This table collects calculated formation energy and net spin moment per atom for 15 crystals that contain rhodium. The calculations were carried out in VASP with PBE+U. The column for mean atomic mass follows from the formula alone and did not need any calculation.

```
crystal                mean atomic mass (u)  formation energy (eV/atom)  net moment per atom (μB)
CsNiRhF6 (Imma)                       45.39                       -2.37                       0.0
RbFeRhF6 (Imma)                       39.80                       -2.44                       0.0
Ba3MnRh2O9 (P6_3/mmc)                 54.45                       -2.20                       0.0
Ba2CrRhO5 (Fmmm)                      56.62                       -2.17                       0.1
SrCo3Rh4O12 (Im-3)                    43.40                       -1.46                       0.1
Ca7MnRh2O12 (R32)                     33.33                       -2.67                       0.1
CoRhPb3O6 (C2/c)                      79.95                       -1.30                       0.2
Sr4MnRhO8 (P4/mmm)                    45.45                       -2.54                       0.3
BaEu2Rh4Ge16 (I4/mmm)                 87.61                       -0.39                       0.6
GdRh4B4 (P4_2/nmc)                    68.01                       -0.57                       0.8
LaGdHg4Rh2 (Cmcm)                    163.04                       -0.39                       0.9
Eu3Rh8B6 (Fmmm)                       79.06                       -0.58                       1.2
Eu3Rh8C6 (Fmmm)                       79.48                        0.09                       1.2
Gd3Rh9Si2Sn3 (P-62m)                 106.48                       -0.83                       1.2
Eu4Rh7As6 (Im-3m)                    104.57                       -0.73                       1.6
```

On the whole, crystals with a higher formation energy also have a higher mean atomic mass, although the pattern is not perfect. Eu3Rh8C6 goes against this. Its formation energy is higher than that of Gd3Rh9Si2Sn3 (0.09 eV/atom against -0.83 eV/atom), yet its mean atomic mass is lower (79.48 u against 106.48 u). The mean formation energy is -2.47 eV/atom for the 3 crystals that contain manganese and -1.09 eV/atom for all the others.